Calculated density of states near the Fermi level and density of crystals that contain germanium

The density of states near the Fermi level and density in this table belong to 13 crystals that contain germanium and result from calculations with PBEsol in the unnamed code.

| crystal | DOS within 0.2 eV of the Fermi level (states/eV per atom) | density (g/cm³) |
|---|---|---|
| BaGeCO (P3m1) | 0.850 | 4.94 |
| TiNiGe (P-62m) | 0.661 | 7.35 |
| BaAlGe (I4_1md) | 0.658 | 4.85 |
| VFeGe (P-62m) | 0.652 | 7.89 |
| YMn2GeC (Cmcm) | 0.585 | 6.85 |
| LuPdGe (P6_3mc) | 0.527 | 10.71 |
| Ge5Sn (R32) | 0.471 | 6.77 |
| YMgGe (P6_3/mmc) | 0.464 | 4.90 |
| RhGe (Pnma) | 0.434 | 9.84 |
| AlNi4Ge3 (Im-3m) | 0.420 | 8.15 |
| LaPd2Ge3 (P6/mmm) | 0.408 | 8.51 |
| NiPd2PtGe4 (Pm) | 0.297 | 10.30 |
| Pt3RuSiGe3 (Pm) | 0.208 | 12.53 |

As the density of states near the Fermi level rises, the density tends to fall. The tendency breaks for TiNiGe and YMgGe. With 0.661 states/eV per atom against 0.464 states/eV per atom, the density of states near the Fermi level of TiNiGe is higher, yet its density (7.35 g/cm³) is higher than that of YMgGe (4.90 g/cm³). LuPdGe likewise departs from the pattern when you set it beside AlNi4Ge3. Its density of states near the Fermi level is higher (0.527 states/eV per atom versus 0.420 states/eV per atom), but its density is higher, with 10.71 g/cm³ against 8.15 g/cm³.